For 9 point defects in crystals that contain nickel, the maximum shift of a host atom and defect formation energy shown below come from calculations with PET-OMat-S, run in UPET.

```
crystal,crystal structure,defect,max. shift of a host atom (Å),defect formation energy (eV)
LuNi4Sn,F-43m,"Lu vacancy, cell of 23 atoms",0.49,2.5
Ni3PtSi4,Pmc2_1,"Ni vacancy (site 1 of 3), cell of 31 atoms",0.28,2.0
FeNi6Sb,P4/mmm,"Fe vacancy, cell of 31 atoms",0.05,1.8
FeNi4Pd2Pt,Pmm2,"Fe vacancy, −0.5% biaxial strain in the (010) plane, cell of 31 atoms",0.10,1.7
ScNi2,cubic Laves,"Sc vacancy, cell of 23 atoms",0.48,0.4
Zr2Ni,I4/mcm,"C interstitial, cell of 25 atoms",0.41,0.1
NiPt,P4/mmm,"Pt-on-Ni antisite, cell of 32 atoms",0.05,0.1
NiTe2,CdI2 type,"Ni interstitial, cell of 28 atoms",0.04,0.0
CoNiCu,I4mm,"Ni-on-Co antisite, cell of 27 atoms",0.03,-0.1
```

Where the defect formation energy is higher, the maximum shift of a host atom is mostly larger too. The Fe vacancy in FeNi6Sb and the C interstitial in Zr2Ni go against this tendency. The Fe vacancy in FeNi6Sb has the higher defect formation energy (1.8 eV against 0.1 eV), yet its maximum shift of a host atom is smaller than that of the C interstitial in Zr2Ni: 0.05 Å compared with 0.41 Å. The Lu vacancy in LuNi4Sn tops the list for maximum shift of a host atom with 0.49 Å, while the Ni-on-Co antisite in CoNiCu comes last with 0.03 Å.

Only neutral defects are considered, and the energies count atoms as exchanged with the pure elements.